### Calculated density of states near the Fermi level and formation energy for crystals that contain gold

In this section we look at 8 crystals that contain gold, whose density of states near the Fermi level and formation energy were calculated with PBEsol in SIESTA and are given in the table below.

```
crystal           DOS within 0.2 eV of the Fermi level (states/eV per atom)  formation energy (eV/atom)
Ag2AuGe (F-43m)                                                        0.19                      0.0154
LiAlAgAu (F-43m)                                                       0.26                     -0.2661
AgAu2Sn (Pmm2)                                                         0.27                     -0.0836
Au3Pt (I4/mmm)                                                         0.29                      0.0529
Cu3Au (R-3m)                                                           0.29                      0.0919
In4Au (Ccce)                                                           0.38                     -0.1088
Au4TeSe5 (I4/m)                                                        0.42                      0.0926
Au4PIO4 (C2/m)                                                         0.51                      0.2324
```

The table suggests that the formation energy generally follows the density of states near the Fermi level: crystals whose density of states near the Fermi level is higher mostly have a formation energy that is higher too. In4Au is one case that doesn't fit. Its density of states near the Fermi level of 0.38 states/eV per atom is higher than the 0.19 states/eV per atom of Ag2AuGe. Its formation energy of -0.1088 eV/atom is lower than the 0.0154 eV/atom of Ag2AuGe. The 3 crystals that contain silver have a mean formation energy of -0.1114 eV/atom, while the remaining ones average 0.0722 eV/atom. Of the crystals in the table, Au4PIO4 has the highest formation energy, 0.2324 eV/atom, and LiAlAgAu the lowest, -0.2661 eV/atom.